# Calculated mean nearest-neighbour distance, work function and density of states near the Fermi level for films that contain aluminium

For 11 films that contain aluminium, the mean nearest-neighbour distance, work function and density of states near the Fermi level given below were calculated with r2SCAN using the unnamed code.

```
crystal          crystal structure                     film  mean nearest-neighbour distance (Å)  work function (eV)  DOS within 0.2 eV of the Fermi level (states/eV per atom)
Nb2Al3Ni(10-10)           P6_3/mmc                    4.4 Å                                 2.51                4.11                                                       0.76
Y2AlRe2Sb(010)                Amm2                    6.3 Å                                 2.66                3.81                                                       0.65
Al4Ni5Cu(110)               P4/mmm                    4.1 Å                                 2.41                4.77                                                       0.59
Ta6Al7(10-11)                 R-3m                    8.7 Å                                 2.65                3.99                                                       0.58
AlNi(11-20)                   R-3m                    8.2 Å                                 2.43                4.33                                                       0.52
Al3InPt2(311)                    –   7 Å, In at the surface                                 2.51                4.39                                                       0.51
Al2Pt(311)                       –   7 Å, Al at the surface                                 2.47                4.53                                                       0.50
AlNiCu2(110)                 F-43m                    4.0 Å                                 2.42                4.68                                                       0.48
AlIn6(100)                    C2/m                   11.7 Å                                 3.08                3.99                                                       0.43
Al3Cu2(010)                      –   9 Å, Al at the surface                                 2.51                4.22                                                       0.33
Al2Cu3Sn(100)                    –  11 Å, Sn at the surface                                 2.53                4.19                                                       0.26
```

The work function and the mean nearest-neighbour distance tend to move in opposite directions: a larger work function usually means a smaller mean nearest-neighbour distance. The tendency does not hold for Al3InPt2(311) and AlNi(11-20). Although Al3InPt2(311) has the larger work function, 4.39 eV compared with 4.33 eV, its mean nearest-neighbour distance of 2.51 Å is larger than the 2.43 Å of AlNi(11-20). The largest mean nearest-neighbour distance belongs to AlIn6(100), at 3.08 Å. The smallest belongs to Al4Ni5Cu(110), at 2.41 Å.